## Table of volume per atom and density for crystals of space group Pm-3m

The following table reports calculated volume per atom and density for 8 crystals of space group Pm-3m. The calculations were made with PBE, and GPAW 26.7.0 was used throughout. It should be understood that the mean atomic mass follows from the formula and is not a calculated result.

| crystal | mean atomic mass (u) | volume per atom (Å³) | density (g/cm³) |
|---|---|---|---|
| ZrTi3N4 | 36.4 | 10.33 | 5.84 |
| Ba3SbN | 109.6 | 34.24 | 5.31 |
| TaNb3N4 | 64.5 | 10.73 | 9.98 |
| Ti3AlB | 36.3 | 15.55 | 3.87 |
| NiRu3Si8 | 48.9 | 14.80 | 5.48 |
| Zr3TaC4 | 62.8 | 12.46 | 8.37 |
| Cu3NF3 | 37.4 | 10.75 | 5.77 |
| Fe3RhN | 56.9 | 11.46 | 8.25 |

As a rule, the density and the volume per atom move in opposite directions in this table, although individual crystals may depart from this. Compare Zr3TaC4 and ZrTi3N4: the density is higher for Zr3TaC4 (8.37 g/cm³ against 5.84 g/cm³), whereas the volume per atom of Zr3TaC4 is larger (12.46 Å³ against 10.33 Å³). This does not follow the tendency. Zr3TaC4 is denser than ZrTi3N4 despite its larger volume per atom. The reason is the heavier average atom of Zr3TaC4, 62.8 u as opposed to 36.4 u. Of the crystals in the table, TaNb3N4 has the highest density, at 9.98 g/cm³, and Ti3AlB the lowest, at 3.87 g/cm³.